### Computed degree of spin polarisation near the Fermi level and net spin moment per atom for crystals that contain niobium

For 8 crystals that contain niobium, I ran r2SCAN calculations in GPAW and collected the degree of spin polarisation near the Fermi level and net spin moment per atom in the table below.

| crystal | degree of spin polarisation (%) | net moment per atom (μB) |
|---|---|---|
| NbCo2Pt (Heusler) | 21 | 0.89 |
| Nb2CrCN2 (Imm2) | 23 | 0.39 |
| Nb2VCN2 (I4mm) | 33 | 0.31 |
| NbFePb2O6 (P4/mmm) | 59 | 0.48 |
| NbCo2Ni (P4/mmm) | 77 | 0.22 |
| NbCrN2 (P-6m2) | 83 | 0.23 |
| NbVO4 (Cmmm) | 93 | 0.33 |
| Ba2NbRuO6 (Fm-3m) | 100 | 0.10 |

- Ba2NbRuO6 has the highest degree of spin polarisation near the Fermi level in the table at 100 %, and NbCo2Pt the lowest degree of spin polarisation near the Fermi level at 21 %.
- The net spin moment per atom and the degree of spin polarisation near the Fermi level tend to move in opposite directions in this table.
- Compare NbVO4 with NbCo2Ni: at 0.33 μB against 0.22 μB, the net spin moment per atom of NbVO4 is larger, while its degree of spin polarisation near the Fermi level of 93 % is higher than the 77 % of NbCo2Ni.
- Averaged over the 3 entries that contain oxygen, the degree of spin polarisation near the Fermi level is 84 %. The remaining crystals average 47 %.